This brief covers 13 crystals that contain silicon. The formation energies in the table come from my PBEsol calculations in Quantum ESPRESSO. I took the mean atomic mass from the formula, not from the calculations.

| crystal | structure | mean atomic mass (u) | formation energy (eV/atom) |
|---|---|---|---|
| Ni3PdPt2SiGe2 | Pm | 94.0 | -0.4854 |
| Si3Ge5Pb2 | C2 | 86.2 | 0.1573 |
| Ni2PtIrSi4 | Pm | 77.1 | -0.6638 |
| Zr2Ru3MoSi3 | Amm2 | 74.0 | -0.7931 |
| Hf2Ni3Si4 | Cmce | 71.7 | -0.8301 |
| HfSi4Ge5 | Cm | 65.4 | 0.1517 |
| SiGeSn3C3 | P3m1 | 61.6 | 0.4318 |
| MgSi2GeAs4 | I-4 | 56.6 | -0.0346 |
| NiRu3Si8 | R-3m | 48.9 | -0.3687 |
| NiRu3Si8 | Pmmm | 48.9 | -0.4008 |
| Hf2SiGeO8 | C2 | 48.8 | -2.7922 |
| Ti2VSi3 | Amm2 | 38.5 | -0.5709 |
| Co3Ni2Si10 | I4/mmm | 38.3 | -0.5497 |

SiGeSn3C3 has the highest formation energy here (0.4318 eV/atom), while Hf2SiGeO8 has the lowest (-2.7922 eV/atom). Sorting by formation energy does not bring the mean atomic mass into any recognisable order. For the 3 entries that contain hafnium, the mean formation energy comes to -1.1569 eV/atom. For the others it is -0.3278 eV/atom.

These calculations do not show whether every one of these crystals can be made, and some exist only on paper.